Summary of minimum direct gaps across crystals that contain cadmium

I've put the minimum direct gaps of 15 crystals that contain cadmium into the table below. The figures come from G0W0@PBE calculations run in VASP. The crystal structures themselves come from an earlier relaxation with PBEsol. The mean atomic mass isn't a calculated result, of course: it follows directly from the formula.

```
crystal            structure  minimum direct gap (eV)  mean atomic mass (u)
Cd2SeS                 P-4m2                      1.4                    84
RbCdBr3     cubic perovskite                      2.8                    88
Cd2TeSe                 P3m1                      0.9                   108
MgCdSn2O6                 R3                      3.3                    47
CdAs2O6                P-31m                      4.4                    40
ZnCdTeSe                 R3m                      1.5                    96
BeCdSeS                 P3m1                      2.1                    58
MgCdHgTe3               P3m1                      0.8                   120
CsCdAs3O6                 R3                      4.4                    51
MgZn2CdO4               Amm2                      1.7                    41
SrCd2As2               P-3m1                      0.7                    92
Zn2CdTe3                P3m1                      1.7                   104
CdMoSiO6                P312                      3.6                    37
LiInCd2Se4             I-42m                      2.1                    83
ZnCd2Te3                P3m1                      1.4                   112
```

The 5 crystals that contain oxygen have a mean minimum direct gap of 3.5 eV, compared with 1.5 eV for the rest. The table suggests that the mean atomic mass tends to be lower in crystals whose minimum direct gap is larger, at least as a rule. Take RbCdBr3 and MgZn2CdO4, which do not fit: the minimum direct gap of RbCdBr3 is larger (2.8 eV, against 1.7 eV for MgZn2CdO4), whilst its mean atomic mass is higher (88 u, against 41 u).